The band gap and density of crystals of space group P2_1/c from calculation

The table lists the calculated band gap and density of 9 crystals of space group P2_1/c, obtained with PBEsol in the unnamed plane-wave code. The mean atomic mass is not computed but derived from the chemical formula.

```
crystal       band gap (eV)  density (g/cm³)  mean atomic mass (u)
TiO2                   2.25             4.63                  26.6
ScOF                   4.56             3.92                  26.7
ZrO2                   3.60             5.87                  41.1
HfO2                   3.97            10.19                  70.2
FeRuS4                 0.26             5.82                  47.5
MgH8C2S2N2O4           4.36             1.50                  11.2
FeTeAs                 0.63             8.23                  86.1
H3CF                   6.94             1.12                   6.8
AgF2                   0.00             5.40                  48.6
```

In general, the band gap is smaller for crystals whose mean atomic mass is higher. Compared with TiO2, HfO2 has the higher mean atomic mass (70.2 u against 26.6 u), yet its band gap is larger, at 3.97 eV against 2.25 eV. Of all entries, H3CF has the largest band gap and AgF2 the smallest band gap, with 6.94 eV and 0.00 eV. For TiO2 2.25 eV, ZrO2 3.60 eV, HfO2 3.97 eV, where only one element changes down a group, each step increases the band gap.